This table covers shear modulus, elastic constant C11 and elastic constant C12 for 14 crystals of space group P3m1. The numbers come from calculations. They were run in UPET 0.3.1 with PET-OMat-S.

\begin{tabular}{lrrr}
\hline
crystal & shear modulus (GPa) & C11 (GPa) & C12 (GPa) \\
\hline
CoNiCu & 75.6 & 311.70 & 129 \\
Co8NiRu & 97.2 & 325.34 & 128 \\
V4MoAs4C & 100.0 & 241.32 & 84 \\
Al3NiIrRu & 89.4 & 330.71 & 132 \\
Be2CdHgS4 & 26.3 & 84.78 & 42 \\
Co2Ni2SiGe & 44.5 & 311.26 & 216 \\
Ga2InAs3 & 31.3 & 99.24 & 33 \\
Si7SnC8 & 150.4 & 415.29 & 86 \\
Al4Ga2SbAs5 & 35.4 & 109.87 & 39 \\
YScGaN3 & 53.7 & 311.46 & 134 \\
Cu2NCl & 21.0 & 123.00 & 73 \\
Al3NiCu & 78.2 & 220.88 & 77 \\
Al3P2N & 45.1 & 147.71 & 60 \\
Si4GeC5 & 174.7 & 460.37 & 91 \\
\hline
\end{tabular}

Si4GeC5 has the highest shear modulus in the table, at 174.7 GPa. Cu2NCl has the lowest, at 21.0 GPa. The elastic constant C11 and the shear modulus tend to rise together. A higher elastic constant C11 usually comes with a higher shear modulus. Some crystals may not follow.

CoNiCu and V4MoAs4C break this trend. CoNiCu has the higher elastic constant C11 of the two, 311.70 GPa against 241.32 GPa. Yet its shear modulus is lower: 75.6 GPa against 100.0 GPa. Co2Ni2SiGe and Al3NiCu break the tendency too. Co2Ni2SiGe has the higher elastic constant C11, with 311.26 GPa against 220.88 GPa. Yet its shear modulus is lower. It is 44.5 GPa, against 78.2 GPa for Al3NiCu. Consider the crystals that contain carbon. There are 3 of them. On average their shear modulus is 141.7 GPa, against 54.3 GPa for the others.